Calculated band gap and effective hole mass of crystals that contain magnesium

The table lists the band gap and effective hole mass of 14 crystals that contain magnesium, calculated with PW91 in GPAW. The crystal structures were relaxed beforehand with PBEsol. Unlike the other columns, the mean atomic mass derives from the formula rather than from the calculations.

```
crystal,band gap (eV),mean atomic mass (u),hole mass (mₑ)
Mg2Zn2Te3Se (R3m),0.701,80.1,0.299
MgZn2Se3 (I-4m2),1.673,65.3,0.318
MgZnSe2 (P3m1),1.645,61.9,0.341
Mg2Zn2TeSe3 (R3m),0.498,68.0,0.380
Mg4TeS3 (P3m1),1.189,40.1,0.428
Mg3Zn5SeS7 (P3m1),1.775,44.0,0.455
NaMgHI2 (P2/m),2.369,60.4,0.733
MgGeO2 (P2_1/m),2.182,32.2,1.069
MgSnO2 (P2_1/m),1.781,43.8,1.189
NaMgHBr2 (P2/m),3.707,41.6,1.222
MgZrAl2O6 (Imm2),3.617,26.5,1.285
Mg2SiGeN4 (P2_1),3.518,25.7,1.620
CsMgCl3 (R-3m),5.144,52.7,1.662
MgTeH2O5 (C2/c),2.522,26.0,2.783
```

Where the effective hole mass is larger, the band gap is usually larger too. Take MgTeH2O5 and NaMgHBr2. The effective hole mass of MgTeH2O5 is larger, 2.783 mₑ against 1.222 mₑ, but its band gap, 2.522 eV, is smaller than that of NaMgHBr2, 3.707 eV. The tendency is also broken by Mg2Zn2TeSe3 and MgZn2Se3, since the larger effective hole mass belongs to Mg2Zn2TeSe3 (0.380 mₑ, against 0.318 mₑ for MgZn2Se3) while Mg2Zn2TeSe3 has the smaller band gap (0.498 eV, against 1.673 eV). A mean band gap of 1.258 eV applies to the 5 crystals that contain selenium, while the rest average 2.892 eV. Among the crystals listed, CsMgCl3 has the largest band gap, at 5.144 eV, and Mg2Zn2TeSe3 the smallest band gap, at 0.498 eV. As is common for PW91, the calculated band gaps tend to fall below the measured ones. Calculations of this kind do not establish whether all of these crystals can be synthesized, and some of them exist only as theoretical structures.